The band gaps in this table rest on calculations with r2SCAN+D3(BJ) in VASP and cover 10 crystals of three elements. The geometries rest on a prior relaxation with PBE+D3(BJ), a different method from the one used for the values. The formula of each crystal fixes its mean atomic mass, so this column is not a calculated result.

```
crystal,structure,band gap (eV),mean atomic mass (u)
BiSbTe3,R3m,0.25,142.71
BiSbSe3,C2/m,0.27,113.53
Mg2BiTe2,P6_3/mmc,0.00,102.56
BiSbS3,R3m,0.60,85.38
AlB5Sb6,Amm2,0.00,67.63
AlIn5N6,P-6m2,0.00,57.09
SiPbCl6,P312,3.84,56.00
Ge2SeS3,P3m1,0.00,53.40
B3SbN4,Pmm2,0.00,26.28
B6PN5,Amm2,0.44,13.82
```

The table reveals no clear link between the band gap and the mean atomic mass.